Calculated mean nearest-neighbour distance and surface energy for films that contain oxygen

This table gathers calculated mean nearest-neighbour distance and surface energy for 16 films that contain oxygen. The calculations were done in LAMMPS 22 Jul 2025 with rigid-ion Morse.

| crystal | crystal structure | film | mean nearest-neighbour distance (Å) | surface energy (J/m²) |
|---|---|---|---|---|
| LiAlO2(11-20) | R-3m | 12.7 Å | 1.891 | 2.647 |
| SnO2(100) | rutile | 9.7 Å | 2.001 | 2.199 |
| Mg3ZnO4(010) | C2/m | 4.5 Å | 2.056 | 2.034 |
| ZrSiGe2O8(010) | Cmmm | 9.6 Å | 1.828 | 1.906 |
| SrZrO3(100) | Pnma | 11.8 Å | 2.160 | 1.879 |
| TiO2(100) | P4_2/mnm | 4.6 Å | 1.829 | 1.812 |
| MnO(110) | rock salt | 7.9 Å | 2.163 | 1.737 |
| ZrGeO4(100) | I-4m2 | 3.9 Å | 1.845 | 1.713 |
| MgSiO3(11-20) | R3c | 4.9 Å | 1.755 | 1.675 |
| CaLi2SiO4(100) | I-42m | 7.6 Å | 1.782 | 1.265 |
| SiGeO4(100) | P-42_1m | 4.4 Å | 1.608 | 1.190 |
| MgO(11-20) | P6_3/mmc | 10.5 Å | 2.011 | 1.169 |
| NiO(001) | rock salt | 6.3 Å | 2.088 | 1.110 |
| Mg5ZnO6(100) | C2/m | 19.2 Å | 2.108 | 1.104 |
| ZnSnO3(001) | C2/m | 17.4 Å | 1.959 | 1.066 |
| Li2MnO2(0001) | P-3m1 | 20.9 Å | 2.034 | 0.692 |

In this table the surface energy and the mean nearest-neighbour distance are not related in any clear way.